### Calculated electron affinity, minimum direct gap and ionisation energy of films with (11-20) faces

For 10 films with (11-20) faces we calculated the electron affinity, minimum direct gap and ionisation energy with PBE, running VASP 6.6.1, and the results are summarised below. Relaxation of the structures had been done with PBEsol ahead of these runs.

| crystal | crystal structure | film | electron affinity (eV) | minimum direct gap (eV) | ionisation energy (eV) |
|---|---|---|---|---|---|
| SnC(11-20) | wurtzite | 5.3 Å, H-capped | 2.0 | 3.149 | 5.0 |
| InCuSeS(11-20) | P3m1 | 4.0 Å | 4.0 | 1.082 | 5.1 |
| GeSnTeSe(11-20) | R3m | 8.3 Å | 4.0 | 0.720 | 4.6 |
| AlBN2(11-20) | – | 8 Å, Al at the surface | 2.6 | 2.538 | 5.0 |
| Sc2TeSeO(11-20) | R3m | 3.7 Å | 4.1 | 1.436 | 5.6 |
| SiGe(11-20) | P3m1 | 7.8 Å, H-capped | 3.4 | 1.216 | 4.6 |
| GaAlAs2(11-20) | R3m | 6.0 Å | 4.9 | 0.440 | 5.2 |
| Pb2TeSe(11-20) | R-3m | 8.9 Å | 3.8 | 0.966 | 4.7 |
| Si3Sn(11-20) | R3m | 8.1 Å, H-capped | 3.5 | 1.167 | 4.7 |
| GaInSb2(11-20) | P3m1 | 6.7 Å | 4.4 | 0.938 | 4.9 |

The largest minimum direct gap belongs to SnC(11-20) (3.149 eV), the smallest minimum direct gap to GaAlAs2(11-20) (0.440 eV). On the whole, the electron affinity is smaller where the minimum direct gap is larger. Not every pair fits. Sc2TeSeO(11-20) has a minimum direct gap of 1.436 eV and Pb2TeSe(11-20) one of 0.966 eV, yet the electron affinity of Sc2TeSeO(11-20) (4.1 eV) is larger than that of Pb2TeSe(11-20) (3.8 eV).